**Calculated volume per atom and minimum direct gap of crystals of space group P6_3/mmc**

This table shows the volume per atom and minimum direct gap of 9 crystals of space group P6_3/mmc. None of the values is measured: all were calculated in VASP with PBE.

```
crystal,volume per atom (Å³),minimum direct gap (eV)
LiO,8.294,2.048
Li2CO3,9.821,3.982
YAlO3,12.000,3.890
LiAlC,12.087,1.836
NaGaO2,12.816,1.315
Li2S,14.159,3.626
LiBeBi,21.182,1.312
LaAs,36.166,0.401
Cs2Pt,40.495,1.706
```

If we compare the volume per atom with the minimum direct gap, we see a general tendency for a larger volume per atom to come with a smaller minimum direct gap. The tendency is not without exceptions. Compare YAlO3 with LiO: the volume per atom of YAlO3, 12.000 Å³, is larger than the 8.294 Å³ of LiO, and yet the minimum direct gap of YAlO3, 3.890 eV, is larger than that of LiO, 2.048 eV. A further exception is Li2S compared with LiAlC: its volume per atom is larger (14.159 Å³ against 12.087 Å³), yet its minimum direct gap is larger (3.626 eV against 1.836 eV). The minimum direct gap of Li2CO3, 3.982 eV, is the largest in the table, while that of LaAs, 0.401 eV, is the smallest.